Formation energy, density and volume per atom of crystals of space group P3m1

Below, 17 crystals of space group P3m1 are compared by their formation energy, density and volume per atom. Every entry is a calculated result, obtained with rVV10 in the unnamed code.

\begin{tabular}{lrrr}
\hline
crystal & formation energy (eV/atom) & density (g/cm³) & volume per atom (Å³) \\
\hline
AlB5P2N4 & -0.1120 & 2.20 & 12.492 \\
Al4TeSeS2 & -0.7329 & 3.10 & 25.390 \\
ScGaGe2S5 & -0.8938 & 3.75 & 20.687 \\
Al3GaSbN3 & -0.9636 & 4.35 & 14.997 \\
MgZn2Ge3O6 & -1.4190 & 4.39 & 14.789 \\
ZrSnSeS3 & -1.0009 & 4.39 & 24.259 \\
GaGeSnSbS5 & -0.4579 & 4.43 & 22.633 \\
NbSi2C3 & 0.4763 & 4.56 & 11.232 \\
Ti3ReTeS7 & -0.9885 & 4.72 & 20.002 \\
Al4In2Sb3N3 & -0.2696 & 5.22 & 19.733 \\
TiSnSe4 & -0.6348 & 5.31 & 25.163 \\
HfSi2C3 & 0.4462 & 6.38 & 11.748 \\
SiSnPbC & 0.4128 & 7.02 & 21.644 \\
WMo3Te3Se5 & -0.3692 & 7.45 & 23.197 \\
Ta3WSe6S2 & -0.7497 & 8.01 & 21.837 \\
Pt2Re2Te7Se & 0.0902 & 9.06 & 26.493 \\
PtSO & -0.5007 & 9.08 & 14.814 \\
\hline
\end{tabular}

Knowing the formation energy of a crystal in this table says little about its volume per atom. The volume per atom ranges from 11.232 Å³ for NbSi2C3 to 26.493 Å³ for Pt2Re2Te7Se. Averaged over the 6 crystals that contain selenium, the volume per atom is 24.390 Å³. The remaining crystals average 16.797 Å³.